### Band gap and ionisation energy computed for films with (010) faces

For 10 films with (010) faces, band gap and ionisation energy were calculated with PBE0@PBE using GPAW 26.7.0. The results are given below. The geometries are those obtained from an earlier relaxation with PBE.

```
crystal,crystal structure,film,band gap (eV),ionisation energy (eV)
AlGaInP3(010),Cm,6.0 Å,2.0,6.28
TaNbO5(010),Cm,9.6 Å,4.8,7.80
Ta2O5(010),Cmmm,13.1 Å,3.5,7.24
BaSeS(010),Cc,7.4 Å,2.7,4.81
SiO2(010),Pna2_1,17.8 Å,6.4,9.87
HfSiO4(010),Cmmm,13.1 Å,4.3,8.91
Si2N2O(010),Cmc2_1,8.3 Å,5.2,7.87
Na2Bi2TeS3(010),Cm,6.3 Å,1.8,5.45
HfSnO4(010),P2_1/m,5.2 Å,3.9,7.79
BaGa2As2(010),P2_1/c,20.2 Å,1.8,4.85
```

In general, where the band gap is larger, the ionisation energy is higher too. Compare BaSeS(010) (band gap 2.7 eV, ionisation energy 4.81 eV) with Na2Bi2TeS3(010) (band gap 1.8 eV, ionisation energy 5.45 eV). Here the crystal with the larger band gap has the lower ionisation energy. Averaged over the 6 crystals that contain oxygen, the band gap is 4.7 eV. Averaged over the rest, it is 2.1 eV.